Crystals of space group P3m1 that contain carbon: density and mean nearest-neighbour distance

Take 15 crystals of space group P3m1 that contain carbon. Their density and mean nearest-neighbour distance were worked out with PBEsol in Quantum ESPRESSO 7.5, and that is what the table shows. The mean atomic mass isn't a result of the calculations. It follows directly from the formula.

| crystal | density (g/cm³) | mean atomic mass (u) | mean nearest-neighbour distance (Å) |
|---|---|---|---|
| Si3GeC2 | 3.90 | 30.15 | 1.974 |
| TaSi3C4 | 5.79 | 39.16 | 1.917 |
| MoSiC2 | 5.41 | 37.01 | 1.913 |
| TiNb2CN2 | 7.34 | 45.62 | 2.164 |
| NbWCO | 10.14 | 76.19 | 2.022 |
| Ta3NbC2 | 13.36 | 109.96 | 2.177 |
| TaSi2C3 | 6.55 | 45.53 | 1.936 |
| TaCrCN | 11.23 | 64.74 | 2.088 |
| TiCr3Al2C2 | 5.13 | 35.23 | 2.136 |
| Ge11C | 5.34 | 67.58 | 2.335 |
| WSi3C4 | 6.01 | 39.52 | 1.901 |
| NbSi2Ge2C | 5.50 | 51.06 | 2.188 |
| Si5SnC6 | 4.08 | 27.60 | 1.899 |
| Zr2Hf2CN3 | 10.42 | 74.18 | 2.259 |
| HfV2CN2 | 9.22 | 53.40 | 2.095 |

The mean atomic mass and the mean nearest-neighbour distance go the same way on the whole, in that the higher the one, the larger the other, as a rule rather than without fail. An exception is NbWCO: its mean atomic mass is higher than that of NbSi2Ge2C (76.19 u against 51.06 u), yet its mean nearest-neighbour distance is smaller (2.022 Å against 2.188 Å). Ge11C comes out with the largest mean nearest-neighbour distance in the table, 2.335 Å, while Si5SnC6 has the smallest, 1.899 Å. Some of these crystals exist only on paper, and calculations of this kind don't show whether all of them can be made.